### Results of a calculation of density of states near the Fermi level and maximum atomic spin moment for crystals of three elements

We calculated the density of states near the Fermi level and maximum atomic spin moment of 16 crystals of three elements with rSCAN as implemented in VASP, and the table that follows reports the values obtained. The crystal structures were taken from an earlier relaxation with PBE.

| crystal | structure | DOS within 0.2 eV of the Fermi level (states/eV per atom) | max. spin moment of an atom (μB) |
|---|---|---|---|
| YTiO3 | P6_3/mmc | 0.493 | 0.5 |
| Fe2CoPd | P-6m2 | 1.130 | 3.0 |
| Mn2CoPd | P-6m2 | 0.346 | 3.8 |
| FeCoPt2 | Cmmm | 0.639 | 3.3 |
| CoNi2Pt | P4mm | 1.135 | 2.0 |
| PrAlSn | I4_1md | 1.086 | 2.1 |
| MnGaCo2 | Heusler | 0.702 | 3.1 |
| Co2NiAg | P4/mmm | 0.999 | 2.0 |
| Mn3AlC | Pm-3m | 0.796 | 2.7 |
| CoRu2Mo | P-6m2 | 1.013 | 1.9 |
| CoCuAu | P3m1 | 0.589 | 2.0 |
| Nb3Mn3Al2 | R3m | 0.667 | 2.9 |
| Fe3Co2Pd | Cmmm | 0.764 | 3.1 |
| FeCoPd2 | Cmmm | 0.694 | 3.3 |
| VWN2 | P4/mmm | 0.608 | 1.8 |
| CaRuO3 | cubic perovskite | 0.233 | 1.5 |

Comparing the maximum atomic spin moment with the density of states near the Fermi level, we find no consistent pattern in these data. Of all the crystals listed, Mn2CoPd shows the largest maximum atomic spin moment (3.8 μB) and YTiO3 the smallest (0.5 μB).